Calculated density of states near the Fermi level and mean nearest-neighbour distance for crystals that contain indium

For 17 crystals that contain indium, the density of states near the Fermi level and mean nearest-neighbour distance below were calculated with PBE in SIESTA.

```
crystal	DOS within 0.2 eV of the Fermi level (states/eV per atom)	mean nearest-neighbour distance (Å)
In5AsN4 (Imm2)	0.10	2.250
GaInSbAs3 (P3m1)	0.17	2.646
InCuAg2 (Pmm2)	0.31	2.853
InAu3 (Pmmn)	0.32	2.979
In4Sb3N (P-43m)	0.35	2.521
InPd2 (P6_3/mmc)	0.38	2.713
InCuO3 (R3m)	0.38	1.968
InAgAu2Sn2 (Immm)	0.42	2.909
InNiCu2 (F-43m)	0.43	2.621
Sr2InPd2 (C2/c)	0.45	2.967
In2Sn5 (C2/m)	0.50	3.260
La2Al3In (Pmm2)	0.55	2.904
In2SbAs (R-3m)	0.55	2.948
NaSrInHg (P4/nmm)	0.59	3.339
Co3InN (Pm-3m)	0.60	2.086
Ti3InC (Pm-3m)	0.70	2.305
InCoAu2Sn2 (Immm)	0.81	2.787
```

There is no evident relation between mean nearest-neighbour distance and density of states near the Fermi level in these data. The density of states near the Fermi level ranges from 0.10 states/eV per atom for In5AsN4 to 0.81 states/eV per atom for InCoAu2Sn2.